Crystals of space group R-3m that contain nitrogen: densities of states near the Fermi level

Listed: densities of states near the Fermi level of 11 crystals of space group R-3m that contain nitrogen, computed with SCAN in VASP 6.6.1. The crystal structures had been relaxed with a different method, PBE, before these calculations. No calculation was needed for the mean atomic mass, which follows directly from the formula.

| crystal | DOS within 0.2 eV of the Fermi level (states/eV per atom) | mean atomic mass (u) |
|---|---|---|
| Hf2CN | 0.22 | 95.7 |
| Hf4C3N | 0.14 | 95.5 |
| Zr2W3N5 | 0.49 | 80.4 |
| Hf3TiN4 | 0.32 | 79.9 |
| ZrWN2 | 0.45 | 75.8 |
| TiWN2 | 0.52 | 64.9 |
| Hf2Ti3N5 | 0.38 | 57.1 |
| Zr2CN | 0.24 | 52.1 |
| ZrTiN2 | 0.39 | 41.8 |
| Ti2CN | 0.32 | 30.4 |
| Ti4C3N | 0.19 | 30.2 |

The density of states near the Fermi level and the mean atomic mass vary independently of each other in this set, as far as can be seen.